Calculated defect formation energy, gap between filled and empty levels, maximum shift of a host atom and outward shift of the neighbours for selenium vacancies

For 16 selenium vacancies, I calculated defect formation energy, gap between filled and empty levels, maximum shift of a host atom and outward shift of the neighbours with r2SCAN in VASP, and the table collects them.

```
crystal,crystal structure,defect,defect formation energy (eV),gap between filled and empty levels (eV),max. shift of a host atom (Å),mean outward shift of neighbours (Å)
MgZn3CdSe5,Imm2,"Se vacancy (site 2 of 5), cell of 29 atoms",3.94,1.8,0.876,-0.20
Mg6TeSe3S2,P3m1,"Se vacancy (site 3 of 3), cell of 47 atoms",4.66,1.8,0.311,-0.23
In2Se3,P6_1,"Se vacancy (site 3 of 3), cell of 29 atoms",0.35,1.5,0.743,-0.11
In2CdSe4,P-42m,"Se vacancy, cell of 27 atoms",2.35,1.5,0.544,-0.12
Cd2SeS,P3m1,"Se vacancy (site 2 of 2), cell of 31 atoms",3.09,1.3,0.566,-0.24
ZnCd5Te3Se3,Cm,"Se vacancy (site 2 of 3), cell of 35 atoms",2.94,1.2,0.806,-0.25
Cd6TeSe5,Cm,"Se vacancy (site 5 of 5), cell of 23 atoms",3.12,1.1,1.224,-0.24
Cd4HgTe3Se2,Imm2,"Se vacancy (site 2 of 2), cell of 29 atoms",2.87,1.0,0.845,-0.03
CaSeO4,I4_1/a,"Se vacancy, cell of 23 atoms",6.58,0.9,1.246,-0.33
Cd2HgTe2Se,P3m1,"Se vacancy, cell of 23 atoms",2.87,0.7,0.790,-0.05
Cd4Te2SeS,R3m,"Se vacancy, cell of 31 atoms",3.11,0.7,0.953,-0.24
PbBi2Se4,–,"Se vacancy (3-fold site), sheet, cell of 27 atoms",1.96,0.5,0.103,-0.06
Zn2HgSeS2,P3m1,"Se vacancy (next to 1 Hg and 3 Zn), cell of 35 atoms",2.25,0.5,1.643,-0.18
Pb5Se2S3,R-3m,"Se vacancy, cell of 29 atoms",2.53,0.4,0.118,-0.11
CdCu2GeSe4,I-42m,"Se vacancy, cell of 31 atoms",2.00,0.4,0.832,0.39
ZrSnSe2S2,Cc,"Se vacancy (next to 2 Sn and 1 Zr), cell of 23 atoms",1.13,0.1,0.394,0.15
```

In general, a larger outward shift of the neighbours goes with a lower defect formation energy in this table. The Se vacancy in MgZn3CdSe5 goes against this: its outward shift of the neighbours is larger than that of the Se vacancy in ZnCd5Te3Se3 (−0.20 Å against −0.25 Å), yet its defect formation energy is higher, 3.94 eV against 2.94 eV. For the Se vacancy in CaSeO4 the outward shift of the neighbours is −0.33 Å, the smallest in the set, whereas the Se vacancy in CdCu2GeSe4 reaches 0.39 Å, the largest. Energies refer to neutral defects, with atoms exchanged with the pure elements.